**Crystals of space group Pmmn that contain phosphorus: net spin moment per atom, lattice parameter b and lattice parameter c**

The table lists net spin moment per atom, lattice parameter b and lattice parameter c for 7 crystals of space group Pmmn that contain phosphorus, calculated with PBE+U in VASP.

```json
[
  {"crystal": "Eu2Cd2SiP", "net moment per atom (μB)": 2.41, "b (Å)": 14.80, "c (Å)": 9.608},
  {"crystal": "GdCo8P5", "net moment per atom (μB)": 0.55, "b (Å)": 10.42, "c (Å)": 9.203},
  {"crystal": "GdNi8P5", "net moment per atom (μB)": 0.51, "b (Å)": 10.43, "c (Å)": 9.343},
  {"crystal": "GdNi8As2P3", "net moment per atom (μB)": 0.51, "b (Å)": 10.59, "c (Å)": 9.705},
  {"crystal": "EuCo8P5", "net moment per atom (μB)": 0.51, "b (Å)": 10.49, "c (Å)": 9.259},
  {"crystal": "GdCu8As2P3", "net moment per atom (μB)": 0.50, "b (Å)": 10.83, "c (Å)": 10.252},
  {"crystal": "GdFe8AsP4", "net moment per atom (μB)": 0.24, "b (Å)": 10.61, "c (Å)": 9.255}
]
```

The largest net spin moment per atom is found for Eu2Cd2SiP and the smallest net spin moment per atom for GdFe8AsP4, at 2.41 μB and 0.24 μB. No clear link between the net spin moment per atom and the lattice parameter b appears here.